Results for point defects in crystals that contain gallium: change in volume per atom and distance to the site's neighbours

Here we collect change in volume per atom and distance to the site's neighbours of 12 point defects in crystals that contain gallium, each value calculated with SevenNet-0 using SevenNet.

```
crystal      crystal structure                      defect  change in volume (%)  mean distance to neighbours (Å)
Li4GaAu2Pb                 R3m  Sn-doped, cell of 32 atoms                 -1.31                             3.02
Ga2In3As5                I-4m2                      10% Te                  3.31                             2.89
LiGa3               Cu3Au type  Zr-doped, cell of 32 atoms                  0.18                             2.89
GaIn2Sb3                  Imm2  Cd-doped, cell of 30 atoms                  0.86                             2.84
AlGaAsN                    R3m  Te-doped, cell of 28 atoms                  2.01                             2.65
LiGaTe2                  I-42d  Al-doped, cell of 40 atoms                  0.03                             2.64
Al5GaSb2As4                 Cm  Ge-doped, cell of 24 atoms                  0.68                             2.57
AlGa3P4                    R3m  Cd-doped, cell of 32 atoms                  1.67                             2.51
Ga2AsP                      C2  Ge-doped, cell of 36 atoms                  0.74                             2.45
GaAlAs2                  P-4m2   P-doped, cell of 32 atoms                 -0.83                             2.40
MgGa2O4                 spinel  Cu-doped, cell of 28 atoms                 -0.08                             2.01
SrGaSiH                   P3m1  Ge-doped, cell of 36 atoms                  0.09                             1.79
```

For this set, knowing the distance to the site's neighbours tells us little about the change in volume per atom. We split the table: 3 crystals contain lithium and average 2.85 Å for the distance to the site's neighbours, the remaining ones 2.46 Å.